**Elastic constant C13, longitudinal speed of sound and formation energy of crystals of three elements**

For each of 7 crystals of three elements, the table gives the elastic constant C13, longitudinal speed of sound and formation energy as calculated with SevenNet-0 in SevenNet.

```
crystal,structure,C13 (GPa),longitudinal speed of sound (km/s),formation energy (eV/atom)
ZnSiO3,R3c,100.31,8.307,-2.03
HfMoN2,P-3m1,250.46,5.793,-0.96
HfWN,P31m,212.03,4.843,-0.77
RbSrAu10,P6/mmm,72.07,2.763,-0.32
CuBiTe2,R-3m,47.26,3.021,-0.11
Co2RhMo,P3m1,95.17,4.804,0.06
CoNiPd,P3m1,128.86,5.353,0.10
```

Where the elastic constant C13 is higher, the longitudinal speed of sound is mostly higher too. HfWN and ZnSiO3 run against this: HfWN has the higher elastic constant C13 (212.03 GPa against 100.31 GPa), yet its longitudinal speed of sound is lower, 4.843 km/s against 8.307 km/s. Values of elastic constant C13 range from 47.26 GPa for CuBiTe2 to 250.46 GPa for HfMoN2.